Listed here are 17 crystals of space group P3m1 with their formation energy and mean nearest-neighbour distance, as calculated with SevenNet-l3i5 in SevenNet. I did not calculate the mean atomic mass: it follows from the formula alone.

```
crystal      mean atomic mass (u)  formation energy (eV/atom)  mean nearest-neighbour distance (Å)
Al3PN2                      23.32                       -0.88                                 1.98
Si5C                        25.41                        0.22                                 2.12
ZrTi3O8                     30.23                       -3.04                                 1.83
Si5GeSnC5                   32.65                        0.14                                 1.95
Li2AlGa2As                  42.54                       -0.28                                 2.62
ZrTi2Nb3N6                  45.81                       -1.33                                 2.19
WSi2C3                      46.01                        0.02                                 1.91
LaScO3                      46.37                       -3.34                                 2.19
GaAlAs2                     61.64                       -0.42                                 2.48
HfVCN                       63.86                       -0.96                                 2.16
CoNiRuGe6                   72.72                       -0.19                                 2.45
Ge2Sn5C3                    77.48                        0.65                                 2.38
In2SbN                      91.35                        0.24                                 2.38
MgCdTe2                     97.98                       -0.67                                 2.83
Ni3PtSiPb                  101.07                       -0.18                                 2.42
MgCd2Hg3Se6                110.39                       -0.51                                 2.68
NbWMo                      124.23                       -0.11                                 2.77
```

The largest mean nearest-neighbour distance in the table belongs to MgCdTe2 (2.83 Å), the smallest to ZrTi3O8 (1.83 Å). I see a general tendency for the mean nearest-neighbour distance to be larger in crystals whose mean atomic mass is higher. The mean nearest-neighbour distance of HfVCN is smaller than that of Li2AlGa2As (2.16 Å against 2.62 Å), even though HfVCN has the higher mean atomic mass (63.86 u against 42.54 u).